**Surface energy and density of states near the Fermi level computed for films that contain palladium**

The table below lists the surface energy and density of states near the Fermi level of 10 films that contain palladium, all calculated with PBEsol in VASP 6.6.1.

```
crystal           crystal structure    film  surface energy (J/m²)  DOS within 0.2 eV of the Fermi level (states/eV per atom)
PdPtTe2(11-20)                P-3m1  10.5 Å                   0.64                                                        0.6
BaZnPdSb2(110)               P4/nmm   9.5 Å                   0.71                                                        0.4
AuPd3(111)               Cu3Au type   9.1 Å                   1.54                                                        1.5
NiPdSiGe(100)                Pmn2_1   8.3 Å                   1.58                                                        0.4
PdPtSi2(010)                 P2_1/m   7.1 Å                   1.69                                                        0.4
PdPt(101)                    P4/mmm  13.5 Å                   1.78                                                        1.9
CoNiPd2(110)                   Pmm2   4.3 Å                   1.83                                                        1.3
NiPdSi2(010)                 Pmn2_1  16.1 Å                   1.94                                                        0.4
Ni2Pd3PtSi3(010)               Amm2  21.1 Å                   2.13                                                        0.3
Pd2RhIr(010)                   C2/m   6.8 Å                   2.46                                                        1.8
```

Of the crystals in the table, PdPt(101) has the highest density of states near the Fermi level (1.9 states/eV per atom) and Ni2Pd3PtSi3(010) the lowest density of states near the Fermi level (0.3 states/eV per atom). I could not find any clear connection between the surface energy and the density of states near the Fermi level in these crystals. Averaged over the 4 crystals that contain silicon, the density of states near the Fermi level is 0.4 states/eV per atom. For the remaining crystals the mean is 1.2 states/eV per atom.